Using LDA as implemented in VASP 6.6.1, we computed the minimum direct gap, volume per atom and formation energy of 8 crystals of space group P3m1. The table below summarizes these values.

| crystal | minimum direct gap (eV) | volume per atom (Å³) | formation energy (eV/atom) |
|---|---|---|---|
| Ge2SnTe2Se | 0.31 | 25.716 | -0.20 |
| Cd3Te2Se | 0.18 | 31.132 | -0.40 |
| Ga4Se3S | 0.92 | 22.681 | -0.58 |
| MgCdSeS | 1.60 | 24.677 | -0.97 |
| Mg6SeS5 | 2.68 | 22.489 | -1.47 |
| LuYGaN3 | 1.74 | 11.910 | -1.52 |
| MgZn5O6 | 1.04 | 11.448 | -1.94 |
| HfSi3O8 | 4.42 | 19.494 | -3.18 |

Of all the entries, Cd3Te2Se reaches the largest volume per atom, 31.132 Å³, whereas MgZn5O6 shows the smallest, 11.448 Å³. In general, the formation energy is higher where the volume per atom is larger, although the trend is not strict.

The trend does not hold for Cd3Te2Se and Ge2SnTe2Se. Although the volume per atom of Cd3Te2Se, 31.132 Å³, is larger than that of Ge2SnTe2Se, 25.716 Å³, its formation energy is lower, at -0.40 eV/atom against -0.20 eV/atom. Averaged over the 5 crystals that contain selenium, the volume per atom is 25.339 Å³, compared with 14.284 Å³ for the remaining ones. The densities here are likely slightly too high, since LDA usually gives volumes slightly smaller than measured. It should be kept in mind that the calculations say nothing about whether each of these crystals can actually be made, and some are known only on paper.